The table below gives the calculated formation energy and density of 13 crystals that contain sulfur, obtained with PET-MAD-S 1.6 in UPET 0.3.1. Note on the columns: the mean atomic mass is taken from the formula, not calculated. Whether each of these crystals can actually be made is not something these calculations show. Some exist only on paper.

| crystal | mean atomic mass (u) | formation energy (eV/atom) | density (g/cm³) |
|---|---|---|---|
| AlS (Pnnm) | 30 | -0.99 | 2.143 |
| LiTiS2 (P-3m1) | 30 | -1.67 | 3.119 |
| Al2SeS (Pmn2_1) | 41 | -0.87 | 2.776 |
| Rb2Na2Se3S3 (Cm) | 55 | -0.85 | 3.207 |
| La2SnS2N2 (P-6m2) | 70 | -1.01 | 5.665 |
| MgCd3Se2S2 (P3m1) | 73 | -0.99 | 4.597 |
| Cd2SnS3 (P2_1/m) | 73 | -0.63 | 5.633 |
| GeSnTeS (Cm) | 88 | -0.21 | 5.258 |
| In2GeTe2S2 (I-4m2) | 89 | -0.27 | 5.511 |
| GaBiTeS2 (Imm2) | 94 | -0.39 | 4.652 |
| Cd3Hg5S8 (P3m1) | 100 | -0.45 | 6.409 |
| Zn4Hg4Te4SeS3 (Pm) | 109 | -0.43 | 6.610 |
| ZnHg2PbTe2S2 (P3m1) | 124 | -0.33 | 6.723 |

On the whole, the mean atomic mass is higher where the formation energy is higher. Compare GeSnTeS and Zn4Hg4Te4SeS3: -0.21 eV/atom against -0.43 eV/atom for the formation energy, but 88 u against 109 u for the mean atomic mass, so the mean atomic mass of GeSnTeS is lower despite its higher formation energy. The tendency also fails for Rb2Na2Se3S3 and MgCd3Se2S2, where Rb2Na2Se3S3 has the higher formation energy, at -0.85 eV/atom against -0.99 eV/atom, while its mean atomic mass of 55 u is lower than the 73 u of MgCd3Se2S2. At the top end, GeSnTeS reaches a formation energy of -0.21 eV/atom, and at the bottom end LiTiS2 has -1.67 eV/atom.